# Change in volume per atom and distance to the site's neighbours of point defects in crystals that contain antimony

The change in volume per atom and distance to the site's neighbours shown here were calculated for 14 point defects in crystals that contain antimony with UPET at the PET-OMat-S+D3(BJ) level.

| crystal | crystal structure | defect | change in volume (%) | mean distance to neighbours (Å) |
|---|---|---|---|---|
| NaMgSb | P4/nmm | Cu-doped, cell of 24 atoms | -3.23 | 3.127 |
| BiSb3Te5Se | R3m | As-doped, cell of 30 atoms | -1.50 | 2.773 |
| Sb2Te2Se | R-3m | Ge-doped, cell of 35 atoms | -1.19 | 2.984 |
| TaNbSb2 | Imm2 | 5.56% Se | -0.95 | 2.684 |
| YPtSb | half-Heusler | As-doped, cell of 24 atoms | -0.92 | 2.819 |
| Hf2AlPt2Sb | I-42d | Ta-doped, cell of 24 atoms | -0.75 | 2.925 |
| In3SbAsP | Pm | Si-doped, cell of 24 atoms | -0.55 | 2.558 |
| SbAsF6 | Pm | Ge-doped, cell of 32 atoms | -0.54 | 1.840 |
| Sb2Se3 | Pnma | As-doped, cell of 40 atoms | -0.41 | 2.715 |
| Al3Sb2As | P3m1 | Sn-doped, cell of 36 atoms | 0.09 | 2.613 |
| RuSb2 | Pnnm | Pt-doped, cell of 24 atoms | 0.84 | 2.692 |
| Ga3Sb2P | P3m1 | Se-doped, cell of 36 atoms | 1.48 | 2.651 |
| Sb2TeSe2 | R3m | 25% I, −1% biaxial strain in the (0001) plane | 1.99 | 3.117 |
| AlInSbAs | P3m1 | 25% Te | 4.17 | 2.839 |

Knowing the change in volume per atom of a crystal in this table says little about its distance to the site's neighbours. The largest change in volume per atom belongs to AlInSbAs with 25% Te with 4.17 %, the smallest change in volume per atom to Cu-doped NaMgSb with -3.23 %.